Density and mean nearest-neighbour distance of crystals that contain platinum

This table covers 16 crystals that contain platinum. The columns give density and mean nearest-neighbour distance, calculated with r2SCAN using VASP. The mean atomic mass column is derived from the formula alone.

| crystal | mean atomic mass (u) | density (g/cm³) | mean nearest-neighbour distance (Å) |
|---|---|---|---|
| Cs2PtF6 (P-3m1) | 64 | 5.7 | 2.219 |
| Ni3PtSi2Ge2 (Pm) | 72 | 8.9 | 2.337 |
| NiPtSiGe (Pm) | 89 | 10.4 | 2.356 |
| PdPt3As8 (R-3) | 108 | 9.9 | 2.448 |
| Ta5Pt3Si8 (Pm) | 107 | 11.8 | 2.479 |
| Pt2Ge3 (Pnma) | 122 | 11.5 | 2.502 |
| PtGe (P2_13) | 134 | 13.5 | 2.551 |
| FeNiPt2 (P3m1) | 126 | 15.4 | 2.558 |
| ZnPt (CsCl type) | 130 | 15.2 | 2.641 |
| FePt (CsCl type) | 125 | 14.7 | 2.642 |
| HgPt2Te3 (P-3m1) | 162 | 10.6 | 2.681 |
| Rb2ZnPtCl6 (P-3m1) | 64 | 4.1 | 2.686 |
| La2Pt2SiGe (Pmm2) | 128 | 9.4 | 2.707 |
| PtMo3 (Cu3Au type) | 121 | 13.0 | 2.794 |
| Lu3In2Pt3Sn (Amm2) | 162 | 13.0 | 2.834 |
| Au8Pt (I4/mmm) | 197 | 18.9 | 2.884 |

The mean atomic mass and the mean nearest-neighbour distance tend to rise together. One exception involves Pt2Ge3 and Rb2ZnPtCl6. Of the two, Pt2Ge3 has the higher mean atomic mass, 122 u to 64 u. Its mean nearest-neighbour distance, at 2.502 Å, is smaller than the 2.686 Å of Rb2ZnPtCl6. Au8Pt has the largest mean nearest-neighbour distance in the table, at 2.884 Å. Cs2PtF6 has the smallest, at 2.219 Å.